### Crystals of space group Amm2: mean nearest-neighbour distance and formation energy

For 10 crystals of space group Amm2, the mean nearest-neighbour distance and formation energy were calculated with SevenNet-l3i5 using SevenNet, and the results are collected in the table below. The mean atomic mass is determined by the formula and does not depend on the calculations.

```
crystal      mean atomic mass (u)  mean nearest-neighbour distance (Å)  formation energy (eV/atom)
MgZnGe4O10                   33.8                                 1.88                     -1.6879
Fe3OsB8                      37.0                                 1.87                     -0.2296
B4BiP3                       43.1                                 2.03                      0.0142
BaTiO3                       46.6                                 2.07                     -3.0938
MgZnCd2S2O2                  51.3                                 2.15                     -1.1531
MnFe6Co                      56.1                                 2.42                     -0.0452
Fe3Co5                       57.8                                 2.45                     -0.0721
Zr2HfRuN2                    81.7                                 2.16                     -0.8994
Ti3Ag5                       85.4                                 2.85                      0.0728
GdY5                        100.3                                 3.55                      0.0019
```

As the mean atomic mass becomes higher, the mean nearest-neighbour distance mostly becomes larger too, with some exceptions. Fe3OsB8 and MgZnGe4O10 go against this tendency. The mean atomic mass is higher for Fe3OsB8 (37.0 u) than for MgZnGe4O10 (33.8 u), whereas the mean nearest-neighbour distance of Fe3OsB8, 1.87 Å, is smaller than that of MgZnGe4O10, 1.88 Å. At the top of the range for mean nearest-neighbour distance is GdY5, with 3.55 Å. At the bottom is Fe3OsB8, with 1.87 Å.